### A table of crystals that contain zirconium and their maximum zone-centre phonon frequency without LO shift, density, bulk modulus and shear modulus

Below you will find 11 crystals that contain zirconium, each with its maximum zone-centre phonon frequency without LO shift, density, bulk modulus and shear modulus. These numbers were calculated, not measured: the method is PET-OMAD-S, and the program is UPET 0.3.1.

| crystal | structure | max. phonon at Γ, no LO shift (cm⁻¹) | density (g/cm³) | bulk modulus (GPa) | shear modulus (GPa) |
|---|---|---|---|---|---|
| ZrHf2TaN4 | R-3m | 574.2 | 12.67 | 257.6 | 135 |
| Zr2HfN3 | Cmcm | 529.3 | 9.58 | 252.6 | 143 |
| Zr5Nb2N7 | C2/m | 570.6 | 7.69 | 251.9 | 127 |
| Zr2HfTiN4 | P2/m | 584.4 | 8.70 | 247.1 | 137 |
| ZrTiN | Cmmm | 586.8 | 6.13 | 183.4 | 118 |
| ZrTiMo2Si4 | Pm | 445.8 | 6.25 | 175.8 | 98 |
| ZrNbSiC | R3m | 621.4 | 6.30 | 161.6 | 58 |
| ZrNb2PdSi4 | Pm | 426.8 | 6.65 | 160.9 | 51 |
| ZrTaNbSi6 | P2 | 375.5 | 6.60 | 153.1 | 108 |
| ZrS | WC type | 330.1 | 5.93 | 140.8 | 95 |
| Zr3Cu2Rh | Cmmm | 198.5 | 8.25 | 129.1 | 25 |

Crystals with a higher shear modulus mostly have a higher bulk modulus as well. Here is one case that does not fit: the shear modulus is 108 GPa for ZrTaNbSi6 and 58 GPa for ZrNbSiC, while the bulk modulus is 153.1 GPa for ZrTaNbSi6 and 161.6 GPa for ZrNbSiC, so ZrTaNbSi6 has the lower bulk modulus of the two. Of all the crystals in the table, ZrHf2TaN4 has the highest bulk modulus, 257.6 GPa, and Zr3Cu2Rh has the lowest, 129.1 GPa. We can split the table into two groups: 5 crystals that contain nitrogen, with a mean bulk modulus of 238.5 GPa, and the rest, with a mean of 153.6 GPa.